Effective electron mass, minimum direct gap and formation energy of crystals that contain gallium

We calculated the effective electron mass, minimum direct gap and formation energy of 13 crystals that contain gallium with PBEsol in Quantum ESPRESSO 7.5, and the results are listed below.

```
crystal,structure,electron mass (mₑ),minimum direct gap (eV),formation energy (eV/atom)
GaPO4,P3_121,0.502,4.668,-2.19
ScGaO3,Pnma,0.572,4.384,-2.75
ScGaO3,R32,0.441,3.971,-2.73
Ga2B3N5,Cm,0.437,3.621,-0.80
Y2AlGaO6,P-6m2,0.440,3.292,-3.07
ScGa2InO6,P3m1,0.241,2.010,-2.16
Ga4TeSeS2,Pm,0.314,1.475,-0.44
ScGaHgO4,R3m,0.297,0.942,-2.02
Sc3Al3Ga2P8,Cmm2,0.346,0.774,-0.61
Ga5In3N8,Pm,0.095,0.752,-0.37
Ga6InN7,R3m,0.126,0.703,-0.49
Ga2CuPS2,I-4m2,0.116,0.420,-0.53
AlGaIn2S6,P-6m2,0.089,0.373,-0.65
```

No crystal here goes above the formation energy of Ga5In3N8, which is −0.37 eV/atom, or below that of Y2AlGaO6, which is −3.07 eV/atom. A larger effective electron mass mostly goes with a lower formation energy in this table, although the trend is not strict. Not all crystals follow this pattern. The effective electron mass is larger for Ga4TeSeS2 (0.314 mₑ) than for AlGaIn2S6 (0.089 mₑ), whereas the formation energy of Ga4TeSeS2 (−0.44 eV/atom) is higher than that of AlGaIn2S6 (−0.65 eV/atom).